## Calculated effective hole mass and band gap of crystals of space group C2 that contain oxygen

Using the unnamed code, I obtained the effective hole mass and band gap of 8 crystals of space group C2 that contain oxygen at the r2SCAN level. These calculated values are listed in the table. For the geometries, I used structures relaxed beforehand with a different method, PBEsol. I obtained the mean atomic mass from the chemical formula alone, not from the calculations.

\begin{tabular}{lrrr}
\hline
crystal & hole mass (mₑ) & mean atomic mass (u) & band gap (eV) \\
\hline
SiC3O8 & 1.81 & 16.01 & 7.6 \\
LiAsP3HO10 & 1.19 & 20.99 & 5.0 \\
Ge2CO6 & 3.59 & 28.14 & 4.4 \\
V2ZnO6 & 2.48 & 29.25 & 2.9 \\
SiGe3O8 & 2.78 & 31.16 & 4.5 \\
Sn3CO8 & 3.05 & 41.34 & 1.7 \\
SiSn3O8 & 2.25 & 42.68 & 1.9 \\
Y2TaNbO8 & 1.83 & 48.30 & 4.1 \\
\hline
\end{tabular}

Of the crystals in the table, SiC3O8 has the largest band gap, 7.6 eV, and Sn3CO8 has the smallest, 1.7 eV. On the whole, the mean atomic mass falls as the band gap rises: where the band gap is larger, the mean atomic mass is mostly lower. The trend breaks down for Y2TaNbO8 relative to Sn3CO8. Its band gap is larger, at 4.1 eV against 1.7 eV, but its mean atomic mass is higher, at 48.30 u against 41.34 u.